## Worked example: mean nearest-neighbour distance and surface energy of films with (10-10) faces

We start from 14 films with (10-10) faces. For each of them the table gives the mean nearest-neighbour distance and surface energy, calculated at the PET-OMAD-S level with UPET 0.3.1.

```
crystal              crystal structure    film  mean nearest-neighbour distance (Å)  surface energy (J/m²)
WTeO6(10-10)                       R-3   7.3 Å                                1.839                   0.86
AlN(10-10)                    wurtzite  10.8 Å                                1.842                   2.26
Hf2CN(10-10)                      R-3m   3.7 Å                                2.071                   3.04
ZrTa2N3(10-10)                   P-62m  18.3 Å                                2.098                   2.95
V2AlC(10-10)                  P6_3/mmc  12.5 Å                                2.153                   3.18
ZnS(10-10)                      P6_3mc   7.7 Å                                2.211                   0.86
ZrN(10-10)                   NiAs type  11.1 Å                                2.253                   1.72
Fe(10-10)                          hcp   8.5 Å                                2.353                   3.26
ZnSe(10-10)                   wurtzite   6.9 Å                                2.368                   0.34
TaCr2(10-10)                  P6_3/mmc   4.2 Å                                2.393                   3.30
Cd2SeS(10-10)                   P6_3mc  11.0 Å                                2.504                   0.42
PdIr5(10-10)                     P-3m1   4.7 Å                                2.559                   2.86
Ti3Ta3Cu2Ru4(10-10)              P-3m1  11.4 Å                                2.562                   2.30
Zn(10-10)                          hcp   9.2 Å                                2.617                   0.70
```

No crystal in the table exceeds Zn(10-10) in mean nearest-neighbour distance (2.617 Å), and none falls below WTeO6(10-10) (1.839 Å). Knowing the mean nearest-neighbour distance of a crystal here tells us little about its surface energy. Although ZnSe(10-10) and TaCr2(10-10) agree closely in mean nearest-neighbour distance (2.368 Å and 2.393 Å), the surface energy of ZnSe(10-10) is 0.34 J/m² and that of TaCr2(10-10) is 3.30 J/m².